### The calculated surface energy and mean nearest-neighbour distance of a set of films that contain gold

The table below lists the surface energy and mean nearest-neighbour distance of 10 films that contain gold, all calculated with PBEsol in VASP.

| crystal | crystal structure | film | surface energy (J/m²) | mean nearest-neighbour distance (Å) |
|---|---|---|---|---|
| Hf2CoAuSn2(11-20) | R3m | 6.6 Å | 1.88 | 2.548 |
| CuAu(110) | P4/mmm | 10.0 Å | 1.46 | 2.637 |
| AlAuO2(11-20) | R-3m | 5.8 Å | 1.33 | 1.874 |
| Au8Pt(001) | I4/mmm | 6.1 Å | 1.32 | 2.819 |
| Au3Pt(111) | Cu3Au type | 7.0 Å | 1.20 | 2.826 |
| LuAu(110) | CsCl type | 9.8 Å | 1.18 | 2.914 |
| LaAu3(0001) | P6_3/mmc | 4.7 Å | 1.10 | 2.983 |
| InAu3(100) | I4/mmm | 4.1 Å | 0.95 | 2.806 |
| CuAuSn2(10-10) | P-3m1 | 11.0 Å | 0.84 | 2.644 |
| Au4IN(100) | I-4m2 | 7.2 Å | 0.06 | 2.167 |

Plotting the mean nearest-neighbour distance against the surface energy for these crystals would give a scatter with no clear trend. With a surface energy of 1.33 J/m², AlAuO2(11-20) nearly matches Au8Pt(001) at 1.32 J/m², yet the two part company on mean nearest-neighbour distance, with 1.874 Å and 2.819 Å.